Screening of crystals that contain selenium by maximum zone-centre phonon frequency without LO shift, shear modulus, volume per atom and density

Here are 16 crystals that contain selenium with their maximum zone-centre phonon frequency without LO shift, shear modulus, volume per atom and density. Every value was computed with MACE-MPA-0, and the runs were done in MACE.

| crystal | structure | max. phonon at Γ, no LO shift (cm⁻¹) | shear modulus (GPa) | volume per atom (Å³) | density (g/cm³) |
|---|---|---|---|---|---|
| IrMoTe2Se2 | P2/m | 195 | 42.3 | 22.14 | 8.767 |
| OsMoTe2Se2 | P2/m | 197 | 41.2 | 21.92 | 8.828 |
| Mg3HgSe2S2 | P3m1 | 352 | 17.4 | 26.22 | 3.923 |
| Mg5TeSeS3 | Imm2 | 367 | 16.9 | 26.18 | 2.692 |
| B2SeC | I-42d | 753 | 124.7 | 10.24 | 4.566 |
| Ge4Te2SeS | C2/m | 172 | 32.5 | 24.11 | 5.655 |
| Sn4SeS7 | R3m | 310 | 25.1 | 24.33 | 4.427 |
| Sr4ScNbSe8 | C2/m | 276 | 18.3 | 29.36 | 4.525 |
| AlInSe3 | C2/m | 260 | 17.2 | 25.24 | 4.983 |
| Mg2Zn2CdSe5 | R3m | 310 | 18.7 | 26.38 | 4.322 |
| MnHg5Te4Se2 | Cm | 185 | 12.7 | 34.04 | 7.018 |
| Cd2SeS | P4/mmm | 188 | 29.1 | 22.30 | 6.253 |
| KFeSeS | Cc | 373 | 7.4 | 25.24 | 3.388 |
| Y2SeC | R-3m | 364 | 67.7 | 20.27 | 5.506 |
| LiGa3As2Se2 | P-4m2 | 350 | 23.1 | 23.81 | 4.567 |
| Nb2Se5 | Pbam | 235 | 6.7 | 29.76 | 4.628 |

Crystals with a higher shear modulus mostly have a smaller volume per atom, though the trend is not strict. Compare Sr4ScNbSe8 with KFeSeS: the shear modulus is higher for Sr4ScNbSe8 (18.3 GPa against 7.4 GPa), while the volume per atom is larger (29.36 Å³ against 25.24 Å³).